**Results for crystals that contain molybdenum: mean nearest-neighbour distance and maximum atomic spin moment**

Below are the mean nearest-neighbour distance and maximum atomic spin moment of 10 crystals that contain molybdenum. All values were calculated with PBEsol in VASP.

```
crystal              mean nearest-neighbour distance (Å)  max. spin moment of an atom (μB)
CoNi2Mo (Pmmm)                                      2.43                              0.77
BaMo2O6 (P-31m)                                     2.04                              0.87
TiAl4Ag2Mo (P4/mmm)                                 2.70                              0.93
CoMo3 (Immm)                                        2.61                              1.01
Ba2CuMoSe6 (I4/m)                                   2.64                              1.06
Mo2GeSnO8 (P4/mmm)                                  2.11                              1.14
V3MoO8 (Immm)                                       1.92                              1.19
Ag4Mo (I4/m)                                        2.83                              1.86
MnNi2Mo (Pmmm)                                      2.46                              2.31
Rb2LiMoF6 (Fm-3m)                                   2.23                              2.50
```

Rb2LiMoF6 had the largest maximum atomic spin moment, 2.50 μB, and CoNi2Mo the smallest, 0.77 μB. The maximum atomic spin moment and the mean nearest-neighbour distance did not appear to be related in any clear way here.